For 8 crystals of three elements, the volume per atom and density were calculated with PET-MAD-S 1.6, using UPET. The results are collected in the following table. Unlike the other columns, the mean atomic mass was not calculated but taken from the chemical formula.

\begin{tabular}{lrrr}
\hline
crystal & volume per atom (Å³) & mean atomic mass (u) & density (g/cm³) \\
\hline
InB2N3 (Cmc2\_1) & 8.16 & 30 & 6.1 \\
Co2NF (P-4m2) & 9.75 & 38 & 6.4 \\
CoSbO4 (Imma) & 12.01 & 41 & 5.6 \\
AlWC2 (P3m1) & 12.54 & 59 & 7.8 \\
Pt2SiGe (Pmn2\_1) & 15.80 & 123 & 12.9 \\
Hg4Se3S (Cm) & 28.89 & 134 & 7.7 \\
CdHg2Se3 (P3m1) & 29.47 & 125 & 7.0 \\
In4Sb3As (Cm) & 33.21 & 112 & 5.6 \\
\hline
\end{tabular}

The values of the volume per atom spanned the range between InB2N3, with 8.16 Å³, and In4Sb3As, with 33.21 Å³. In most cases, a crystal with a larger volume per atom than another also had a higher mean atomic mass. This did not hold for In4Sb3As and Hg4Se3S. The volume per atom of In4Sb3As was larger (33.21 Å³ against 28.89 Å³), while its mean atomic mass was lower (112 u against 134 u).